Results for crystals of two elements: formation energy, density, volume per atom and density of states near the Fermi level

The formation energy, density, volume per atom and density of states near the Fermi level of 16 crystals of two elements follow, all computed in VASP 6.6.1 with PBEsol.

```
crystal          formation energy (eV/atom)  density (g/cm³)  volume per atom (Å³)  DOS within 0.2 eV of the Fermi level (states/eV per atom)
TaAl2 (P6/mmm)                        -0.13            8.148                 15.96                                                      0.638
VSi (Cmmm)                            -0.40            5.200                 12.62                                                      0.725
Al2Ge3 (Fmmm)                          0.16            5.193                 17.39                                                      0.454
RuB2 (P6_3/mmc)                       -0.31            7.753                  8.76                                                      0.349
Co5Cu (C2/m)                           0.07            9.426                 10.52                                                      0.990
Rh7W (Fm-3m)                          -0.12           13.691                 13.71                                                      0.910
SnC (rock salt)                        1.19            8.133                 13.35                                                      0.420
Co6Pd (C2/m)                           0.06            9.871                 11.05                                                      1.059
AlAu (Cmmm)                           -0.32           11.323                 16.42                                                      0.221
AlAu5 (P-62m)                         -0.18           16.871                 16.60                                                      0.293
ZrTi2 (P6/mmm)                         0.03            5.567                 18.59                                                      1.087
PtMo2 (R32)                           -0.15           14.219                 15.06                                                      0.838
MgPd3 (I4/mmm)                        -0.45            9.539                 14.95                                                      0.684
VN (P6_3/mmc)                         -1.33            6.415                  8.41                                                      0.356
La2As (I4/mmm)                        -1.02            7.082                 27.57                                                      1.294
Ru3Mo (Pmmm)                           0.08           11.950                 13.87                                                      0.960
```

The density of states near the Fermi level and the formation energy show no clear relation here. The formation energy is highest for SnC, at 1.19 eV/atom, and lowest for VN, at -1.33 eV/atom.